Each of the 10 crystals of four elements in the table was calculated with PBE+D3(BJ) using GPAW, and the columns give their elastic constant C44, shear modulus and minimum optical phonon frequency.

| crystal | structure | C44 (GPa) | shear modulus (GPa) | min. optical phonon at Γ (cm⁻¹) |
|---|---|---|---|---|
| Li2Be2SeC | P4mm | 39 | 55 | 176.3 |
| BiAsTe2Se | R3m | 36 | 28 | 47.4 |
| BiSbTe2Se | R3m | 33 | 25 | 44.9 |
| CuAsPCl | P3m1 | 14 | 18 | 46.9 |
| Li5GaTeN2 | P4/mmm | 12 | 24 | 81.4 |
| Ga3InSe3S | P3m1 | 11 | 19 | 21.2 |
| GaIn3Te2Se2 | P3m1 | 10 | 15 | 18.6 |
| AlBPN | P-6m2 | 9 | 50 | 50.8 |
| GaInSeS | P-6m2 | 9 | 17 | 20.1 |
| CdHgI2Br2 | P-4m2 | 5 | 5 | 13.2 |

Crystals with a higher shear modulus tend to have a higher elastic constant C44 as well, although the trend is not without exceptions. An exception is found in AlBPN and CuAsPCl, where the crystal with the higher shear modulus, AlBPN (50 GPa against 18 GPa), has the lower elastic constant C44, 9 GPa against 14 GPa. Taking the 6 crystals that contain selenium as one group and the rest as another, the mean elastic constant C44 comes to 23 GPa and 10 GPa. Of the crystals listed, Li2Be2SeC has the highest elastic constant C44, 39 GPa, and CdHgI2Br2 the lowest, 5 GPa.